# Crystals that contain calcium and their volume per atom and band gap

Below are 10 crystals that contain calcium. Their volume per atom and band gap were calculated with PBEsol. The program was VASP 6.6.1.

| crystal | structure | volume per atom (Å³) | band gap (eV) |
|---|---|---|---|
| Ca2BiCl | P3m1 | 34.19 | 0.9 |
| Ca4SbPO | Amm2 | 23.07 | 0.9 |
| BaCaTi2O6 | P4mm | 12.09 | 1.7 |
| CaGe2 | Cmmm | 22.77 | 0.0 |
| BaCa2Sn3O9 | P4/mmm | 13.35 | 1.3 |
| CaLiAlF6 | P-31m | 11.92 | 2.6 |
| CaCu2SiSeS3 | Cm | 19.91 | 1.4 |
| CaCu2PbSe4 | I-4 | 26.23 | 0.0 |
| BaCa3O4 | C2/m | 15.54 | 2.9 |
| CaZnTe2 | P-31m | 27.48 | 0.0 |

The band gap and the volume per atom tend to move in opposite directions. There may be exceptions. Compare Ca2BiCl with CaGe2. Ca2BiCl has a band gap of 0.9 eV, CaGe2 one of 0.0 eV. Still, Ca2BiCl has a larger volume per atom, with 34.19 Å³ against 22.77 Å³. BaCa3O4 and BaCaTi2O6 also depart from the tendency: BaCa3O4 has the larger band gap (2.9 eV against 1.7 eV), yet its volume per atom is larger (15.54 Å³ against 12.09 Å³). Expect the band gaps from PBEsol to be smaller than measured ones, as is usual.